We calculated the Debye temperature and longitudinal speed of sound of 9 crystals of space group Pmm2 with r2SCAN in VASP, and the table collects the results. The mean atomic mass was obtained from the chemical formula rather than from the calculations.

| crystal | elastic Debye temperature (K) | longitudinal speed of sound (km/s) | mean atomic mass (u) |
|---|---|---|---|
| TiMoN2 | 892.28 | 9.54 | 42.96 |
| In4SbP2N | 274.86 | 4.47 | 82.12 |
| AlGaIn2Sb2As2 | 262.81 | 4.31 | 89.96 |
| In4As3P | 261.63 | 4.35 | 89.38 |
| MgCdSeS | 237.94 | 4.44 | 61.94 |
| AlGaIn2Sb4 | 235.96 | 4.05 | 101.67 |
| In4BiSbP2 | 218.15 | 3.82 | 106.50 |
| Cd4TeSe3 | 176.34 | 3.51 | 101.77 |
| Hg4Te3S | 135.01 | 2.80 | 152.15 |

The Debye temperature and the longitudinal speed of sound tend to rise together: a higher Debye temperature usually means a higher longitudinal speed of sound. The tendency does not hold for AlGaIn2Sb2As2 and MgCdSeS. Although AlGaIn2Sb2As2 has the higher Debye temperature, 262.81 K compared with 237.94 K, its longitudinal speed of sound of 4.31 km/s is lower than the 4.44 km/s of MgCdSeS. TiMoN2 has the highest Debye temperature in the table, 892.28 K, and Hg4Te3S the lowest, 135.01 K.

Not all of these crystals have been made, and calculations like these cannot show whether they can be.